## Point defects in crystals that contain indium compared by distance to the site's neighbours and change in volume per atom

Here 10 point defects in crystals that contain indium appear with their distance to the site's neighbours and change in volume per atom, each computed with MACE-MPA-0+D3(BJ) using MACE.

```
crystal      crystal structure                      defect  mean distance to neighbours (Å)  change in volume (%)
Sc2Al3In2N7                R3m                    16.7% Si                            1.980                  −2.1
In2O3                     Ia-3  Sn-doped, cell of 40 atoms                            2.116                  −0.6
InP                   wurtzite  Nb-doped, cell of 36 atoms                            2.455                  −0.5
GaInAs2                   P3m1  Ge-doped, cell of 36 atoms                            2.526                   0.1
Ga2In6Se5S3               P3m1                    16.7% Pb                            2.866                   0.2
GaIn3TeSe3                P3m1                    8.33% As                            2.603                   0.3
GaIn7TeSe7                P3m1  Sb-doped, cell of 64 atoms                            2.796                   0.3
GaIn3N4                   P3m1  Si-doped, cell of 32 atoms                            2.428                   3.2
Na3InP2O8                 C2/m  Se-doped, cell of 42 atoms                            2.178                   4.1
AlInCdO4                   R3m  Pb-doped, cell of 28 atoms                            2.176                   5.0
```

The distance to the site's neighbours peaks at 2.866 Å for Ga2In6Se5S3 with 16.7% Pb and bottoms out at 1.980 Å for Sc2Al3In2N7 with 16.7% Si. The change in volume per atom and the distance to the site's neighbours show no clear relation in this table. The mean distance to the site's neighbours is 2.755 Å for the 3 crystals that contain selenium and 2.266 Å for all others.